**Debye temperature, density of states near the Fermi level and bulk modulus of crystals that contain boron**

For this exercise I calculated the Debye temperature, density of states near the Fermi level and bulk modulus of 17 crystals that contain boron with r2SCAN, running the unnamed code, and collected the results in the table below. Only the mean atomic mass is not a calculated result here. The formula determines it.

| crystal | structure | elastic Debye temperature (K) | DOS within 0.2 eV of the Fermi level (states/eV per atom) | bulk modulus (GPa) | mean atomic mass (u) |
|---|---|---|---|---|---|
| TiB2 | P6/mmm | 1231 | 0.1 | 260.7 | 23 |
| YAg2B2C | I4/mmm | 389 | 0.2 | 138.5 | 56 |
| PdW2B2 | Immm | 449 | 0.3 | 311.1 | 99 |
| WB | I4_1/amd | 571 | 0.3 | 361.1 | 97 |
| GaBSb2 | P3m1 | 328 | 0.1 | 69.5 | 81 |
| NiB | Cmcm | 684 | 0.3 | 277.2 | 35 |
| TaB | rock salt | 515 | 0.2 | 263.6 | 96 |
| HfB2 | P6/mmm | 723 | 0.1 | 256.9 | 67 |
| TiB | I4_1/amd | 986 | 0.5 | 216.6 | 29 |
| MgB2 | P6/mmm | 1068 | 0.2 | 153.3 | 15 |
| In3BAs2P2 | R3m | 289 | 0.0 | 69.9 | 71 |
| ScNbB4 | P6/mmm | 1051 | 0.2 | 243.5 | 30 |
| LuB2 | P6/mmm | 632 | 0.3 | 182.5 | 66 |
| HfTiB2 | P4/mmm | 471 | 0.5 | 172.6 | 62 |
| WMoB | P3m1 | 518 | 0.4 | 284.2 | 97 |
| LuYB4C4 | P4/m | 717 | 0.2 | 187.6 | 36 |
| TiNbB4 | P6/mmm | 1042 | 0.2 | 278.1 | 31 |

Of all entries, TiB2 has the highest Debye temperature, at 1231 K, and In3BAs2P2 the lowest, at 289 K. On the whole, mean atomic mass falls as Debye temperature rises in this table, though not in every case.

Not every pair fits. The mean atomic mass of WB is higher than that of YAg2B2C (97 u against 56 u), although the Debye temperature of WB is higher (571 K against 389 K). The 4 crystals that contain titanium have a mean Debye temperature of 932 K. For the others the mean is 610 K.